For 7 crystals with the fluorite structure, the lattice parameter a and formation energy were calculated with PET-MAD-S 1.6 using UPET 0.3.1. The values are given below.

| crystal | a (Å) | formation energy (eV/atom) |
|---|---|---|
| ZrS2 | 6.244 | -1.521 |
| BaF2 | 6.190 | -4.226 |
| SrF2 | 5.795 | -4.276 |
| CaF2 | 5.451 | -4.268 |
| CaH2 | 5.385 | -0.641 |
| MgF2 | 4.917 | -3.699 |
| BeF2 | 4.524 | -2.605 |

Within this table, lattice parameter a cannot be predicted from formation energy in any evident way. The highest formation energy in the table is found for CaH2 (-0.641 eV/atom), and the lowest formation energy for SrF2 (-4.276 eV/atom).